VASP 6.6.1 calculations with r2SCAN+rVV10 provided the shear modulus, transverse speed of sound, longitudinal speed of sound and density of the 6 crystals that contain carbon in the table.

| crystal | structure | shear modulus (GPa) | transverse speed of sound (km/s) | longitudinal speed of sound (km/s) | density (g/cm³) |
|---|---|---|---|---|---|
| SiC | zinc blende | 204.2 | 7.9 | 12.5 | 3.232 |
| CO | rock salt | 130.3 | 6.6 | 11.0 | 3.024 |
| SnC | zinc blende | 93.1 | 3.7 | 6.2 | 6.782 |
| Si5Ge2C | P-42m | 77.0 | 4.7 | 7.8 | 3.487 |
| Si5C3 | P-43m | 133.2 | 6.7 | 10.9 | 2.935 |
| Y6AlGaC2 | Fm-3m | 71.4 | 3.9 | 6.2 | 4.731 |

Crystals with a higher density generally have a lower transverse speed of sound. Contrary to this tendency, the transverse speed of sound of SiC (7.9 km/s) is higher than that of CO (6.6 km/s), even though the density of SiC (3.232 g/cm³) is higher than that of CO (3.024 g/cm³). The 3 crystals in the table that contain silicon differ in mean density from the others: 3.218 g/cm³ compared with 4.846 g/cm³. Of the crystals listed, SnC has the highest density (6.782 g/cm³) and Si5C3 the lowest (2.935 g/cm³).